## Point defects in crystals that contain strontium: density of states near the Fermi level and maximum shift of a host atom

This section reports calculated density of states near the Fermi level and maximum shift of a host atom for 13 point defects in crystals that contain strontium. All values come from r2SCAN calculations carried out in VASP 6.6.1.

| crystal | crystal structure | defect | DOS within 0.4 eV of the Fermi level (states/eV per atom) | max. shift of a host atom (Å) |
|---|---|---|---|---|
| Sr2TiTaO6 | P4/mmm | H interstitial, cell of 31 atoms | 0.21 | 0.2 |
| SrAuSi3 | I4mm | Si vacancy (5-fold site), cell of 24 atoms | 0.25 | 0.3 |
| SrAl4 | I4/mmm | Sr vacancy, cell of 44 atoms | 0.26 | 0.1 |
| SrHfB2C2 | P-3m1 | C vacancy, cell of 23 atoms | 0.27 | 0.1 |
| Sr2TiNbO6 | P4/mmm | O vacancy (next to 1 Nb and 1 Ti), cell of 29 atoms | 0.29 | 0.1 |
| SrAg2Si2 | I4/mmm | Ag-on-Si antisite, cell of 25 atoms | 0.31 | 0.2 |
| SrAlSi | P-6m2 | Sr vacancy, cell of 23 atoms | 0.33 | 0.1 |
| SrAg2Ge2 | I4/mmm | Ag-on-Sr antisite, cell of 25 atoms | 0.34 | 0.1 |
| Sr2Sc2As2C | P-6m2 | C vacancy, cell of 27 atoms | 0.40 | 0.3 |
| SrGa2 | P6/mmm | Ga vacancy, cell of 23 atoms | 0.40 | 0.1 |
| SrN2 | I4/mmm | H interstitial, cell of 25 atoms | 0.49 | 0.1 |
| Sr3AlO | Pm-3m | O vacancy, cell of 39 atoms | 0.69 | 0.1 |
| SrRh2 | cubic Laves | C interstitial, cell of 25 atoms | 0.88 | 0.2 |

Of the crystals listed, the C interstitial in SrRh2 has the highest density of states near the Fermi level, at 0.88 states/eV per atom, and the H interstitial in Sr2TiTaO6 the lowest density of states near the Fermi level, at 0.21 states/eV per atom. Within this set, knowing the density of states near the Fermi level of a crystal says little about its maximum shift of a host atom.